We computed the volume per atom and maximum zone-centre phonon frequency without LO shift of 8 crystals of space group P-4m2 at the PET-OMat-S level in UPET, and the table gathers the values. The mean atomic mass needs no calculation beyond the formula of each crystal.

| crystal | volume per atom (Å³) | max. phonon at Γ, no LO shift (cm⁻¹) | mean atomic mass (u) |
|---|---|---|---|
| AlBP2 | 16.04 | 670 | 24.93 |
| Zr2HfSiO8 | 10.99 | 710 | 43.08 |
| TaVO4 | 10.33 | 680 | 49.31 |
| CdCuS2 | 21.57 | 281 | 60.02 |
| LuTaO4 | 11.25 | 658 | 69.99 |
| Ni3Ag3Sn2 | 15.85 | 196 | 92.14 |
| NiPd2IrGe2 | 14.92 | 270 | 101.50 |
| Fe2Ni3Pt3 | 13.00 | 243 | 109.13 |

Zr2HfSiO8 has the highest maximum zone-centre phonon frequency without LO shift in the table, at 710 cm⁻¹, and Ni3Ag3Sn2 has the lowest maximum zone-centre phonon frequency without LO shift, at 196 cm⁻¹. As a rule, though not a strict one, the maximum zone-centre phonon frequency without LO shift decreases as the mean atomic mass increases. Compare Zr2HfSiO8 and AlBP2. Zr2HfSiO8 has the higher mean atomic mass, 43.08 u against 24.93 u, yet the maximum zone-centre phonon frequency without LO shift of Zr2HfSiO8, at 710 cm⁻¹, is higher than the 670 cm⁻¹ of AlBP2. Averaged over the 3 crystals that contain nickel, the maximum zone-centre phonon frequency without LO shift is 236 cm⁻¹. For the remaining crystals it is 600 cm⁻¹.